Table of effective hole mass and minimum direct gap for 7 crystals that contain aluminium. The calculations were done in GPAW 26.7.0 with r2SCAN+D3(BJ). The crystal structures were relaxed beforehand with r2SCAN. For the mean atomic mass, the formula is all we need, so it isn't a result of the calculations.

| crystal | structure | hole mass (mₑ) | mean atomic mass (u) | minimum direct gap (eV) |
|---|---|---|---|---|
| AlGa5N6 | R3 | 0.5 | 38.3 | 2.87 |
| AlGaIn2P4 | Cm | 0.2 | 56.3 | 1.67 |
| Al3SbAs2 | I-4m2 | 0.2 | 58.8 | 1.63 |
| Al2Ga4As3P3 | P3m1 | 0.3 | 54.2 | 1.28 |
| AlGaIn2As4 | Cm | 0.1 | 78.3 | 0.71 |
| AlAuSe2 | I-42d | 0.3 | 95.5 | 0.63 |
| AlGaIn2Sb4 | Cm | 0.1 | 101.7 | 0.38 |

There is a general tendency for a larger minimum direct gap to come with a lower mean atomic mass. AlGaIn2P4 and Al2Ga4As3P3 don't fit this. The minimum direct gap of AlGaIn2P4 is larger (1.67 eV vs. 1.28 eV), but its mean atomic mass of 56.3 u is higher than the 54.2 u of Al2Ga4As3P3. Swapping one element for the next one down its group lowers the minimum direct gap each time: AlGaIn2P4 1.67 eV, AlGaIn2As4 0.71 eV, AlGaIn2Sb4 0.38 eV. AlGa5N6 comes out with the largest minimum direct gap, 2.87 eV. The smallest minimum direct gap belongs to AlGaIn2Sb4, at 0.38 eV.